# Change in volume per atom, density of states near the Fermi level and distance to the site's neighbours of point defects in crystals that contain sulfur: calculated values

The following table covers 9 point defects in crystals that contain sulfur. The change in volume per atom, density of states near the Fermi level and distance to the site's neighbours given there were calculated in VASP with PBE.

```
crystal     crystal structure                                           defect  change in volume (%)  DOS within 0.4 eV of the Fermi level (states/eV per atom)  mean distance to neighbours (Å)
Ni3Sn2S2                 R-3m                                            25% P                 −1.71                                                        0.5                            2.191
Nb3S2O2                    Pm                                            25% P                  0.85                                                        0.5                            2.463
CuAsS                    Pnma                       Sb-doped, cell of 24 atoms                  1.91                                                        0.1                            2.613
Cd2SeS                   R-3m                                           25% As                  1.34                                                        0.2                            2.886
ZrS                      Pmmn  6.25% Hf, +1% biaxial strain in the (100) plane                 −0.31                                                        0.6                            2.662
Pd2Te2SeS                  Pm                        P-doped, cell of 24 atoms                 −1.48                                                        0.4                            2.525
CuS                  P6_3/mmc                                         5.56% As                  0.55                                                        0.3                            2.373
Li2Mg3As2S             P4/mmm                       Sb-doped, cell of 32 atoms                  2.27                                                        0.2                            2.916
Hf2CS                    R-3m                        P-doped, cell of 28 atoms                  0.06                                                        0.3                            2.649
```

There is a general tendency for the density of states near the Fermi level to be lower where the change in volume per atom is larger. An exception can be seen in Nb3S2O2 with 25% P, whose change in volume per atom (0.85 %) is larger than that of P-doped Hf2CS (0.06 %), while its density of states near the Fermi level (0.5 states/eV per atom) is higher than that of P-doped Hf2CS (0.3 states/eV per atom). At 0.6 states/eV per atom, the density of states near the Fermi level of ZrS with 6.25% Hf is the highest in the table. That of Sb-doped CuAsS, at 0.1 states/eV per atom, is the lowest.